Calculations with r2SCAN in the unnamed plane-wave code gave the maximum shift of a host atom, maximum atomic spin moment and maximum gap near the Fermi level of the 6 point defects in crystals that contain gallium in this table.

```
crystal,crystal structure,defect,max. shift of a host atom (Å),max. spin moment of an atom (μB),max. gap near the Fermi level (eV)
Al4GaInN6,Cm,"Ga interstitial, cell of 25 atoms",1.161,0.15,0.941
GaInSe2,–,"Ga vacancy, sheet, cell of 47 atoms",0.986,0.10,1.325
Ga2O3,C2/m,"Ga vacancy (6-fold site), cell of 29 atoms",0.386,0.69,2.182
Mg2Al3GaO8,R-3m,"Al vacancy, cell of 27 atoms",0.255,0.49,4.048
AlGaO3,R32,"Al vacancy, cell of 39 atoms",0.252,0.53,4.225
Al2GaInN4,Pmm2,"Ga vacancy, cell of 31 atoms",0.240,0.55,0.931
```

At 4.225 eV, the maximum gap near the Fermi level of the Al vacancy in AlGaO3 is the largest. At 0.931 eV, that of the Ga vacancy in Al2GaInN4 is the smallest. Here the maximum shift of a host atom does not follow the maximum gap near the Fermi level in any clear pattern. The mean maximum gap near the Fermi level is 1.066 eV among the 3 crystals that contain indium and 3.485 eV among the rest.